Crystals that contain tin: volume per atom, density and formation energy

Here we consider 12 crystals that contain tin and report their volume per atom, density and formation energy, which were calculated at the PBEsol level with Quantum ESPRESSO 7.5. The mean atomic mass listed in the table follows from the formula alone and was not computed.

```json
[
  {"crystal": "Ti2SiSnO8 (I-4m2)", "volume per atom (Å³)": 10.73, "density (g/cm³)": 4.78, "mean atomic mass (u)": 31, "formation energy (eV/atom)": -2.42},
  {"crystal": "Si2GeSnO8 (P1)", "volume per atom (Å³)": 15.36, "density (g/cm³)": 3.38, "mean atomic mass (u)": 31, "formation energy (eV/atom)": -2.16},
  {"crystal": "HfSnPb2O6 (P4/mmm)", "volume per atom (Å³)": 13.71, "density (g/cm³)": 9.78, "mean atomic mass (u)": 81, "formation energy (eV/atom)": -2.03},
  {"crystal": "SnO2 (Pbcn)", "volume per atom (Å³)": 11.99, "density (g/cm³)": 6.96, "mean atomic mass (u)": 50, "formation energy (eV/atom)": -1.74},
  {"crystal": "SnSO (P2_13)", "volume per atom (Å³)": 15.71, "density (g/cm³)": 5.87, "mean atomic mass (u)": 56, "formation energy (eV/atom)": -0.86},
  {"crystal": "CdSnSeS (R3m)", "volume per atom (Å³)": 23.05, "density (g/cm³)": 6.16, "mean atomic mass (u)": 86, "formation energy (eV/atom)": -0.47},
  {"crystal": "Sn2Sb2Te4Se (Cm)", "volume per atom (Å³)": 31.42, "density (g/cm³)": 6.28, "mean atomic mass (u)": 119, "formation energy (eV/atom)": -0.18},
  {"crystal": "CdNiSn2 (P-3m1)", "volume per atom (Å³)": 20.66, "density (g/cm³)": 8.21, "mean atomic mass (u)": 102, "formation energy (eV/atom)": -0.15},
  {"crystal": "Ge2SnTe3 (Immm)", "volume per atom (Å³)": 27.42, "density (g/cm³)": 6.53, "mean atomic mass (u)": 108, "formation energy (eV/atom)": -0.14},
  {"crystal": "CuAgPtSn (F-43m)", "volume per atom (Å³)": 15.94, "density (g/cm³)": 12.64, "mean atomic mass (u)": 121, "formation energy (eV/atom)": -0.13},
  {"crystal": "CuAuSn8 (C222)", "volume per atom (Å³)": 24.01, "density (g/cm³)": 8.37, "mean atomic mass (u)": 121, "formation energy (eV/atom)": -0.07},
  {"crystal": "Sn3N4 (Fd-3m)", "volume per atom (Å³)": 13.20, "density (g/cm³)": 7.41, "mean atomic mass (u)": 59, "formation energy (eV/atom)": 0.04}
]
```

- A higher formation energy generally goes along with a higher mean atomic mass in this set.
- Not every pair follows this pattern. Although Sn3N4 has a higher formation energy than Sn2Sb2Te4Se, 0.04 eV/atom versus -0.18 eV/atom, its mean atomic mass of 59 u is lower than that of Sn2Sb2Te4Se, which is 119 u.
- The formation energy ranges from -2.42 eV/atom for Ti2SiSnO8 to 0.04 eV/atom for Sn3N4.
- The 5 crystals that contain oxygen have a mean formation energy of -1.84 eV/atom, compared with -0.16 eV/atom for the rest.

It should be kept in mind that such calculations say nothing about whether every one of these crystals can be synthesised. Some are known only on paper.